Table of Fermi velocity and density of states near the Fermi level for crystals of space group F-43m

This table lists the Fermi velocity and density of states near the Fermi level of 8 crystals of space group F-43m, calculated with PBE in FLEUR MaX-R8.1. These calculations start from structures that were relaxed with PBEsol beforehand. Unlike the other columns, the mean atomic mass is simply worked out from each formula.

\begin{tabular}{lrrr}
\hline
crystal & mean Fermi velocity (×10⁵ m/s) & mean atomic mass (u) & DOS within 0.2 eV of the Fermi level (states/eV per atom) \\
\hline
CaLiZn2 & 4.409 & 44.44 & 0.595 \\
Li2AlAg & 9.985 & 37.18 & 0.321 \\
TaNbRuW & 3.334 & 139.69 & 0.500 \\
TaNbW2 & 7.154 & 160.38 & 0.655 \\
Li2GaPt & 8.721 & 69.67 & 0.334 \\
InCuPtPb & 7.662 & 145.16 & 0.535 \\
Cu2AgSn & 12.032 & 88.42 & 0.221 \\
ZnPt2Sn & 6.856 & 143.56 & 0.494 \\
\hline
\end{tabular}

Among these, Cu2AgSn has the highest Fermi velocity (12.032 ×10⁵ m/s) and TaNbRuW has the lowest Fermi velocity (3.334 ×10⁵ m/s). There is a general tendency here: the Fermi velocity is mostly lower where the density of states near the Fermi level is higher. Not every pair fits. The density of states near the Fermi level of TaNbW2 is higher than that of TaNbRuW (0.655 states/eV per atom against 0.500 states/eV per atom), and still the Fermi velocity of TaNbW2 is higher (7.154 ×10⁵ m/s against 3.334 ×10⁵ m/s). Although the density of states near the Fermi level of TaNbRuW (0.500 states/eV per atom) is close to that of ZnPt2Sn (0.494 states/eV per atom), the Fermi velocity is quite different: 3.334 ×10⁵ m/s for TaNbRuW and 6.856 ×10⁵ m/s for ZnPt2Sn.